For 11 crystals that contain gallium, band gaps were calculated with BLYP in SIESTA. The table sums up what came out. All structures used here come from an earlier relaxation with r2SCAN. The average atomic mass needs no calculation of this kind, since the formula fixes it. Calculations like these do not tell us whether every one of these crystals can actually be made, and some exist only on paper.

| crystal | structure | band gap (eV) | mean atomic mass (u) |
|---|---|---|---|
| GaAgRe2 | P4/mmm | 0.0 | 137.5 |
| AlGa2In2Sb5 | R3m | 0.0 | 100.5 |
| YGaPt2 | P6_3/mmc | 0.0 | 137.2 |
| Al3GaIn4N8 | P3m1 | 0.8 | 45.1 |
| GaAlAs2 | R3m | 1.0 | 61.6 |
| AlGaAsP | Pmm2 | 1.7 | 50.7 |
| GaInO3 | R-3 | 1.7 | 46.5 |
| Sc3Al3Ga3In2BN12 | P3 | 1.9 | 34.7 |
| Sc3Al3Ga5BN12 | P31m | 2.5 | 31.0 |
| Al5GaN6 | P4/mmm | 2.6 | 24.1 |
| Ba2TaGaO6 | Fm-3m | 4.0 | 62.1 |

Sorting by mean atomic mass mostly sorts by band gap in reverse: crystals with a higher mean atomic mass generally show a smaller band gap. The trend breaks for Ba2TaGaO6 and Al3GaIn4N8. With 62.1 u against 45.1 u, the mean atomic mass of Ba2TaGaO6 is higher, while its band gap of 4.0 eV is larger than the 0.8 eV of Al3GaIn4N8. For GaAlAs2 and Ba2TaGaO6 the mean atomic mass is almost equal (61.6 u vs. 62.1 u), whereas the band gap is clearly different (1.0 eV vs. 4.0 eV).